# Computed density of states near the Fermi level and net spin moment per atom for a set of films with (110) faces

The table lists the density of states near the Fermi level and net spin moment per atom of 6 films with (110) faces, calculated with AM05 in SIESTA.

| crystal | crystal structure | film | DOS within 0.2 eV of the Fermi level (states/eV per atom) | net moment per atom (μB) |
|---|---|---|---|---|
| VFe(110) | CsCl type | 8.0 Å | 1.025 | 0.044 |
| VNi2SiGe2(110) | – | 8 Å, V at the surface | 0.603 | 0.266 |
| FeNi2SiGe2(110) | – | 8 Å, Fe at the surface | 0.632 | 0.515 |
| MnCoNiPd(110) | Pmm2 | 4.3 Å | 1.126 | 1.643 |
| FeNi(110) | P4/mmm | 7.0 Å | 1.085 | 1.696 |
| Fe(110) | bcc | 9.9 Å | 1.135 | 2.270 |

In most cases, a larger net spin moment per atom was accompanied by a higher density of states near the Fermi level. For VNi2SiGe2(110) and VFe(110), the relation was reversed: VNi2SiGe2(110) had the larger net spin moment per atom (0.266 μB, compared with 0.044 μB), yet its density of states near the Fermi level (0.603 states/eV per atom) was lower than that of VFe(110) (1.025 states/eV per atom).